Computed density of states near the Fermi level and mean nearest-neighbour distance for a set of films with (001) faces

The table below lists the density of states near the Fermi level and mean nearest-neighbour distance of 10 films with (001) faces, as calculated with PBEsol in VASP.

| crystal | crystal structure | film | DOS within 0.2 eV of the Fermi level (states/eV per atom) | mean nearest-neighbour distance (Å) |
|---|---|---|---|---|
| VNi2(001) | Immm | 18.8 Å | 1.0 | 2.477 |
| IrWO4(001) | P2_1/c | 10.4 Å | 0.3 | 1.895 |
| Mo(001) | bcc | 9.4 Å | 1.0 | 2.627 |
| Co3NiSi4(001) | – | 9 Å, Ni at the surface | 0.5 | 2.288 |
| Ni3Sn4(001) | C2/m | 5.0 Å | 0.7 | 2.526 |
| PdSn4(001) | Ccce | 12.8 Å | 0.5 | 2.697 |
| CoReSi2(001) | P2_1 | 14.0 Å | 0.6 | 2.334 |
| TiNi3Si4(001) | – | 11 Å, Ti at the surface | 0.6 | 2.282 |
| ScN(001) | rock salt | 13.4 Å | 0.0 | 2.195 |
| Au2Pd3(001) | – | 10 Å, Au at the surface | 1.3 | 2.738 |

Of the crystals listed, Au2Pd3(001) has the largest mean nearest-neighbour distance, 2.738 Å, and IrWO4(001) has the smallest mean nearest-neighbour distance, 1.895 Å. In general, the mean nearest-neighbour distance is larger where the density of states near the Fermi level is higher. Compare VNi2(001) and PdSn4(001): the density of states near the Fermi level is higher for VNi2(001) (1.0 states/eV per atom against 0.5 states/eV per atom), whereas the mean nearest-neighbour distance of VNi2(001) is smaller (2.477 Å against 2.697 Å). This does not follow the tendency.